## Table of films that contain aluminium with band gap, ionisation energy and electron affinity

I computed band gap, ionisation energy and electron affinity for 14 films that contain aluminium with HSE06@PBE, using GPAW. The results are in the table. Before computing the values, I relaxed the structures with LDA.

```json
[
  {"crystal": "AlIn3As4(010)", "crystal structure": "Cm", "film": "6.3 Å", "band gap (eV)": 0.868, "ionisation energy (eV)": 5.35, "electron affinity (eV)": 4.5},
  {"crystal": "Al3AsP2(100)", "crystal structure": "Imm2", "film": "5.8 Å", "band gap (eV)": 0.992, "ionisation energy (eV)": 5.93, "electron affinity (eV)": 4.9},
  {"crystal": "AlIn2As2P(010)", "crystal structure": "Cm", "film": "6.2 Å", "band gap (eV)": 1.071, "ionisation energy (eV)": 5.57, "electron affinity (eV)": 4.5},
  {"crystal": "GaAl3As4(010)", "crystal structure": "Cm", "film": "6.0 Å", "band gap (eV)": 1.588, "ionisation energy (eV)": 5.82, "electron affinity (eV)": 4.2},
  {"crystal": "GaAlP2(100)", "crystal structure": "P-4m2", "film": "9.6 Å", "band gap (eV)": 1.609, "ionisation energy (eV)": 5.96, "electron affinity (eV)": 4.4},
  {"crystal": "AlInS3(10-10)", "crystal structure": "P6_3/mmc", "film": "10.2 Å", "band gap (eV)": 2.010, "ionisation energy (eV)": 6.37, "electron affinity (eV)": 4.4},
  {"crystal": "AlGa4As5(010)", "crystal structure": "Cm", "film": "4.0 Å", "band gap (eV)": 2.303, "ionisation energy (eV)": 5.69, "electron affinity (eV)": 3.4},
  {"crystal": "Al2AsP(11-20)", "crystal structure": "P3m1", "film": "9.8 Å", "band gap (eV)": 2.368, "ionisation energy (eV)": 5.98, "electron affinity (eV)": 3.6},
  {"crystal": "AlP(10-10)", "crystal structure": "wurtzite", "film": "13.3 Å", "band gap (eV)": 2.490, "ionisation energy (eV)": 6.14, "electron affinity (eV)": 3.7},
  {"crystal": "GaAlAs2(010)", "crystal structure": "Cm", "film": "4.0 Å", "band gap (eV)": 2.624, "ionisation energy (eV)": 6.06, "electron affinity (eV)": 3.4},
  {"crystal": "GaAlN2(11-20)", "crystal structure": "P3m1", "film": "7.8 Å", "band gap (eV)": 3.489, "ionisation energy (eV)": 6.50, "electron affinity (eV)": 3.0},
  {"crystal": "NbAlO4(010)", "crystal structure": "Cmmm", "film": "12.9 Å", "band gap (eV)": 3.571, "ionisation energy (eV)": 8.24, "electron affinity (eV)": 4.7},
  {"crystal": "AlGa3O6(100)", "crystal structure": "–", "film": "12 Å, Al at the surface", "band gap (eV)": 4.561, "ionisation energy (eV)": 8.02, "electron affinity (eV)": 3.5},
  {"crystal": "Al2O3(100)", "crystal structure": "C2/m", "film": "11.4 Å", "band gap (eV)": 6.341, "ionisation energy (eV)": 8.22, "electron affinity (eV)": 1.9}
]
```

Crystals with a higher ionisation energy mostly have a larger band gap too. Compare Al3AsP2(100) and AlGa4As5(010). The ionisation energy of Al3AsP2(100) is higher (5.93 eV against 5.69 eV), but its band gap, 0.992 eV, is smaller than that of AlGa4As5(010), 2.303 eV. Crystals that contain oxygen (3 of them) show a mean ionisation energy of 8.16 eV. The others show 5.94 eV. Compare NbAlO4(010) and Al2O3(100): ionisation energy 8.24 eV and 8.22 eV, nearly equal. Band gap 3.571 eV and 6.341 eV, clearly apart. Of all entries, NbAlO4(010) has the highest ionisation energy (8.24 eV) and AlIn3As4(010) the lowest (5.35 eV).